### Defect formation energy, outward shift of the neighbours and gap between filled and empty levels in oxygen vacancies in crystals that contain oxygen, calculated values

r2SCAN calculations in the unnamed code supply the defect formation energy, outward shift of the neighbours and gap between filled and empty levels for the 11 oxygen vacancies in crystals that contain oxygen of this table.

| crystal | crystal structure | defect | defect formation energy (eV) | mean outward shift of neighbours (Å) | gap between filled and empty levels (eV) |
|---|---|---|---|---|---|
| SnO2 | P4_2/nmc | O vacancy, cell of 23 atoms | 0.9 | −0.263 | 1.672 |
| Cd6SnO8 | Fm-3m | O vacancy (6-fold site), cell of 29 atoms | 3.5 | −0.040 | 0.000 |
| MgZn2Cd3O6 | P3m1 | O vacancy (site 3 of 6), cell of 35 atoms | 3.6 | −0.098 | 0.104 |
| HfGeO4 | P6_3mc | O vacancy (site 2 of 2), cell of 35 atoms | 4.4 | −0.334 | 4.234 |
| SiGe2SnO8 | C2/m | O vacancy (next to 2 Ge and 1 Sn), cell of 35 atoms | 4.5 | −0.129 | 2.917 |
| Ba2TiSnO6 | Amm2 | O vacancy (next to 1 Sn and 1 Ti), cell of 39 atoms | 4.7 | −0.058 | 1.707 |
| ZnCr2O4 | I4_1/amd | O vacancy, cell of 27 atoms | 5.3 | −0.104 | 1.761 |
| HfTiPb2O6 | Pmm2 | O vacancy (next to 1 Hf and 1 Ti), cell of 39 atoms | 5.4 | 0.118 | 0.963 |
| SiO2 | C2 | O vacancy (site 2 of 8), cell of 23 atoms | 6.0 | −0.235 | 5.816 |
| LuScSi2O7 | C2 | O vacancy (site 2 of 4), cell of 32 atoms | 6.5 | −0.179 | 3.233 |
| TaAlO4 | Pbcn | O vacancy (next to 1 Al and 2 Ta), cell of 47 atoms | 7.0 | −0.008 | 0.817 |

Of the crystals listed, the O vacancy in HfTiPb2O6 has the largest outward shift of the neighbours, at 0.118 Å, and the O vacancy in HfGeO4 the smallest, at −0.334 Å. A larger outward shift of the neighbours mostly goes with a smaller gap between filled and empty levels. One exception is the O vacancy in SiGe2SnO8. It has a larger outward shift of the neighbours than the O vacancy in SnO2, −0.129 Å against −0.263 Å, but a larger gap between filled and empty levels, 2.917 eV against 1.672 eV.

The defects carry no charge, and the energies assume exchange of atoms with the pure elements.